# Table of elastic constant C12 and elastic constant C13 for crystals of space group P4/nmm that contain silicon

The values in this table are elastic constant C12 and elastic constant C13 for 7 crystals of space group P4/nmm that contain silicon, calculated in MACE 0.3.16 at the MACE-MPA-0 level.

| crystal | C12 (GPa) | C13 (GPa) |
|---|---|---|
| SmAuSi | 48.12 | 64.4 |
| LaAlPt2Si | 61.43 | 87.2 |
| TiWSi4 | 154.45 | 94.4 |
| ZrSiSe | 71.27 | 47.9 |
| TaSiSb | 140.31 | 128.3 |
| CaScSi | 24.53 | 33.3 |
| ZrSiS | 112.70 | 63.8 |

The elastic constant C12 is highest for TiWSi4, with 154.45 GPa, and lowest for CaScSi, with 24.53 GPa. On the whole, the elastic constant C12 rises along with the elastic constant C13: where the elastic constant C13 is higher, the elastic constant C12 is usually higher too. An example that does not fit is SmAuSi against ZrSiSe: 64.4 GPa against 47.9 GPa in elastic constant C13, but 48.12 GPa against 71.27 GPa in elastic constant C12, so the elastic constant C12 of SmAuSi is lower. ZrSiS and LaAlPt2Si break the pattern as well. Although LaAlPt2Si has the higher elastic constant C13 (87.2 GPa, compared with 63.8 GPa for ZrSiS), its elastic constant C12 of 61.43 GPa is lower than the 112.70 GPa of ZrSiS. SmAuSi and ZrSiS almost match in elastic constant C13 (64.4 GPa, 63.8 GPa), and still the elastic constant C12 separates them clearly (48.12 GPa, 112.70 GPa).